This table contains 11 crystals of space group P2/m and their mean nearest-neighbour distance, density, formation energy and maximum atomic spin moment, each calculated with PBEsol in VASP 6.6.1.

```
crystal,mean nearest-neighbour distance (Å),density (g/cm³),formation energy (eV/atom),max. spin moment of an atom (μB)
VFeB8,1.792,4.38,-0.31,0.185
SrFeCuO3,1.934,5.15,-1.59,2.578
SrFeAgO3,1.982,5.72,-1.49,2.591
FeNiP4,2.209,5.12,-0.56,0.584
Ti2NbVS8,2.363,3.88,-1.07,0.917
MnFe2Co,2.405,8.68,0.08,2.156
TaVSe5,2.427,5.53,-0.30,0.738
Co2PtRh,2.450,13.26,0.19,1.926
HfTi2VSe8,2.510,6.32,-0.94,1.124
CoNiPd2,2.592,10.77,0.09,1.943
CoAu3Sn4,2.646,11.29,-0.18,0.290
```

Of the crystals listed, CoAu3Sn4 has the largest mean nearest-neighbour distance (2.646 Å) and VFeB8 the smallest mean nearest-neighbour distance (1.792 Å). Where the mean nearest-neighbour distance is larger, the density is usually higher as well. The tendency does not hold for Ti2NbVS8 and SrFeCuO3. The mean nearest-neighbour distance of Ti2NbVS8 is larger, 2.363 Å against 1.934 Å, but its density, 3.88 g/cm³, is lower than that of SrFeCuO3, 5.15 g/cm³. TaVSe5 and Co2PtRh match closely in mean nearest-neighbour distance (2.427 Å, 2.450 Å) but not in density (5.53 g/cm³, 13.26 g/cm³).